The table below lists the density, lattice parameter a and Poisson's ratio of 13 crystals of the Cu3Au type, all calculated with PET-OMAD-S in UPET.

```
crystal,density (g/cm³),a (Å),Poisson's ratio
TiIr3,18.443,3.83,0.24
AgRh3,12.193,3.84,0.31
Zn3Au,11.238,3.87,0.41
AlCu3,7.556,3.63,0.33
VZn3,7.722,3.76,0.28
Pt3Ge,18.263,3.91,0.38
Sn3Pb,8.561,4.78,0.45
AgPt3,18.866,3.94,0.37
LuGa3,8.945,4.15,0.30
YIn3,7.574,4.56,0.29
RhRu3,12.605,3.77,0.22
Cu3Sn,9.285,3.81,0.36
Pd3Pt,14.615,3.88,0.39
```

Among the crystals in the table, AgPt3 has the highest density, at 18.866 g/cm³, and AlCu3 the lowest, at 7.556 g/cm³. The density does not follow the lattice parameter a in any evident way here.